The table holds the work function and density of states near the Fermi level of 9 films that contain copper. All values are my own calculations with optB86b-vdW, run in VASP. The geometries come from an earlier relaxation with PBEsol.

| crystal | crystal structure | film | work function (eV) | DOS within 0.2 eV of the Fermi level (states/eV per atom) |
|---|---|---|---|---|
| CuAg(001) | – | 9 Å, Ag at the surface | 4.671 | 0.284 |
| NiCu4Au2(001) | – | 8 Å, Au at the surface | 5.218 | 0.387 |
| ZrAlCu(001) | – | 11 Å, Al at the surface | 4.225 | 0.502 |
| AlCo2Cu(001) | C2/c | 8.3 Å | 4.881 | 1.047 |
| InCu2Ag(001) | – | 9 Å, In at the surface | 4.361 | 0.335 |
| CuAsS(010) | Pnma | 7.5 Å | 5.158 | 0.295 |
| Al3NiCu2(10-10) | P-3m1 | 7.1 Å | 4.443 | 0.360 |
| NiCu6(001) | – | 8 Å, Cu at the surface | 4.754 | 0.425 |
| La2Al6NiCu(100) | – | 8 Å, Ni at the surface | 4.010 | 0.693 |

The work function and the density of states near the Fermi level appear unrelated here. The work function ranges from 4.010 eV for La2Al6NiCu(100) to 5.218 eV for NiCu4Au2(001).